## Summary of computed formation energy, maximum zone-centre phonon frequency without LO shift and minimum optical phonon frequency for crystals that contain magnesium

For 9 crystals that contain magnesium, the formation energy, maximum zone-centre phonon frequency without LO shift and minimum optical phonon frequency were calculated with PBE using VASP. The results are given in the table below.

| crystal | formation energy (eV/atom) | max. phonon at Γ, no LO shift (cm⁻¹) | min. optical phonon at Γ (cm⁻¹) |
|---|---|---|---|
| MgHfTlAg (F-43m) | 0.0465 | 196.31 | 87 |
| Mg3ZnIn2 (P-62m) | −0.0389 | 222.66 | 68 |
| Y2MgSe4 (spinel) | −1.7171 | 239.34 | 47 |
| Mg2Bi (P6/mmm) | 0.0507 | 240.21 | −101 |
| Mg2Cd2TeSe3 (Cm) | −0.8567 | 277.72 | 36 |
| MgNi3C (Pm-3m) | −0.1657 | 567.84 | 139 |
| Mg2SiSnO6 (R3) | −2.3693 | 674.64 | 189 |
| Mg2TiGeO6 (R3) | −2.5348 | 678.63 | 188 |
| MgSiN2 (R-3m) | −0.9053 | 752.97 | 273 |

On the whole, the maximum zone-centre phonon frequency without LO shift and the formation energy moved in opposite directions: crystals whose maximum zone-centre phonon frequency without LO shift was higher mostly had a lower formation energy. The trend was broken by MgNi3C and Y2MgSe4: although the maximum zone-centre phonon frequency without LO shift was higher for MgNi3C (567.84 cm⁻¹) than for Y2MgSe4 (239.34 cm⁻¹), the formation energy of MgNi3C was higher, at −0.1657 eV/atom against −1.7171 eV/atom. The highest formation energy in the set belonged to Mg2Bi, at 0.0507 eV/atom, while Mg2TiGeO6 had the lowest formation energy, at −2.5348 eV/atom.

Any negative phonon frequency in the table corresponds to an imaginary mode. For the structures concerned, this meant that they were not stable in the form studied.